# Calculated gap between filled and empty levels and defect formation energy of point defects in crystals that contain zirconium

The table lists the gap between filled and empty levels and defect formation energy of 9 point defects in crystals that contain zirconium, all calculated with rev-vdW-DF2 in VASP.

\begin{tabular}{lrrrr}
\hline
crystal & crystal structure & defect & gap between filled and empty levels (eV) & defect formation energy (eV) \\
\hline
ZrHf2Se3S3 & P3m1 & Se-on-Hf antisite (next to 3 S and 3 Se), cell of 36 atoms & 0.025 & 5.1 \\
ZrHfS4 & P-3m1 & O interstitial, cell of 25 atoms & 0.824 & -1.4 \\
ZrHfSn2Se4S4 & P3m1 & O interstitial, cell of 37 atoms & 0.462 & -1.3 \\
ZrTe5 & Cmcm & Zr interstitial, cell of 37 atoms & 0.000 & 2.8 \\
Zr2HfSe3S3 & P3m1 & Zr vacancy (site 1 of 2), cell of 35 atoms & 0.438 & 6.4 \\
ZrHf3Se5S3 & Cm & Se-on-S antisite (site 2 of 3), cell of 24 atoms & 0.372 & 0.6 \\
Zr2Se3S & Cm & Se-on-S antisite, cell of 36 atoms & 0.258 & 0.5 \\
Zr2HfS6 & P-3m1 & Hf-on-Zr antisite, cell of 36 atoms & 0.765 & -0.1 \\
ZrC & R3m & Zr interstitial, cell of 29 atoms & 0.000 & 3.8 \\
\hline
\end{tabular}

Where the gap between filled and empty levels was larger, the defect formation energy was usually lower. One counterexample was the Zr vacancy in Zr2HfSe3S3, whose gap between filled and empty levels of 0.438 eV was larger than that of the Zr interstitial in ZrTe5, at 0.000 eV. Its defect formation energy, 6.4 eV, was nevertheless higher than the 2.8 eV found for the Zr interstitial in ZrTe5. The highest defect formation energy in the table, 6.4 eV, was found for the Zr vacancy in Zr2HfSe3S3. The lowest, -1.4 eV, was found for the O interstitial in ZrHfS4.

The defects were neutral, and their energies were for atoms exchanged with the pure elements.